The table below listed the density of states near the Fermi level, distance to the site's neighbours and change in volume per atom of 10 point defects in crystals that contain titanium, all calculated with r2SCAN in VASP.

| crystal | crystal structure | defect | DOS within 0.4 eV of the Fermi level (states/eV per atom) | mean distance to neighbours (Å) | change in volume (%) |
|---|---|---|---|---|---|
| Ti4TeS3 | P-6m2 | 25% W | 0.76 | 2.4518 | −1.449 |
| Ti2Cu | I4/mmm | 20% Ni | 0.67 | 2.7486 | −1.031 |
| TiTaAl6 | P4/mmm | Nb-doped, cell of 32 atoms | 0.29 | 2.8201 | 0.071 |
| TiMoN2 | P-3m1 | O-doped, cell of 36 atoms | 0.33 | 2.2039 | 0.071 |
| Ti2Ta2NbC5 | R3m | 25% W | 0.32 | 2.1883 | 0.119 |
| TiWSi2 | P-6m2 | 5.56% Ga | 0.47 | 2.7859 | 0.200 |
| HfTi7N8 | C2/m | 12.5% O | 0.41 | 2.2333 | 0.374 |
| Hf2TiCN2 | P-3m1 | Zr-doped, cell of 24 atoms | 0.33 | 2.2888 | 0.430 |
| TiInNi2 | Heusler | 12.5% Hf | 0.74 | 2.6795 | 1.002 |
| TiTaC2 | R-3m | P-doped, cell of 28 atoms | 0.30 | 2.3770 | 3.340 |

We found no clear connection between distance to the site's neighbours and density of states near the Fermi level among these crystals. We split the table into the 3 crystals that contain nitrogen and the others. The mean distance to the site's neighbours was 2.2420 Å for the first group and 2.5787 Å for the second.